**Calculated formation energy and mean nearest-neighbour distance for crystals that contain sulfur**

In the following table, 8 crystals that contain sulfur are compared by their formation energy and mean nearest-neighbour distance. These values come from calculations with LDA in VASP. The mean atomic mass is included for comparison. It is found from the formula rather than from the calculations.

```
crystal,structure,formation energy (eV/atom),mean nearest-neighbour distance (Å),mean atomic mass (u)
Sn4TeS7,R3m,-0.450,2.591,68.91
ZrSeS,R3m,-1.357,2.590,67.42
CsLiNb2S6,R32,-1.013,2.497,51.80
TaMoSe2S2,P3m1,-0.928,2.470,83.16
CaMgCo4S8,F-43m,-0.854,2.270,39.76
Ga2S3,Cc,-0.765,2.232,47.13
SrCoSO2,P4/mmm,-1.454,2.149,42.12
ZrSeSN2,I-4m2,-0.336,2.091,46.05
```

Of the crystals in the table, ZrSeSN2 has the highest formation energy, at −0.336 eV/atom, and SrCoSO2 has the lowest formation energy, at −1.454 eV/atom. Comparing the mean nearest-neighbour distance with the formation energy does not show a clear pattern in this table.